## The densities of states near the Fermi level of crystals of two elements

Using r2SCAN in VASP, I worked out the densities of states near the Fermi level for 12 crystals of two elements, and these calculated values make up the table below. Before these calculations, the structures were relaxed using a different method, PBE. The column for mean atomic mass follows from the formula alone and did not need any calculation.

| crystal | DOS within 0.2 eV of the Fermi level (states/eV per atom) | mean atomic mass (u) |
|---|---|---|
| AlCo (R-3m) | 0.77 | 42.96 |
| LuTi5 (P6/mmm) | 1.86 | 69.05 |
| TaW2 (CdI2 type) | 0.44 | 182.88 |
| Ti3Sb (Pm-3n) | 1.60 | 66.34 |
| HfNi3 (P6_3/mmc) | 0.24 | 88.64 |
| Ti7Nb2 (P-6m2) | 1.21 | 57.88 |
| ZnNi (R-3m) | 0.73 | 62.04 |
| HfSi (Pnma) | 0.20 | 103.29 |
| LaSi (Pnma) | 0.82 | 83.50 |
| Al3Ni (Imm2) | 0.37 | 34.91 |
| MnCu3 (P4/mmm) | 0.33 | 61.39 |
| V4N (Pm-3m) | 1.18 | 43.55 |

For these crystals, the mean atomic mass and the density of states near the Fermi level seem to vary independently of each other. Of the crystals in the table, LuTi5 has the highest density of states near the Fermi level (1.86 states/eV per atom) and HfSi has the lowest density of states near the Fermi level (0.20 states/eV per atom).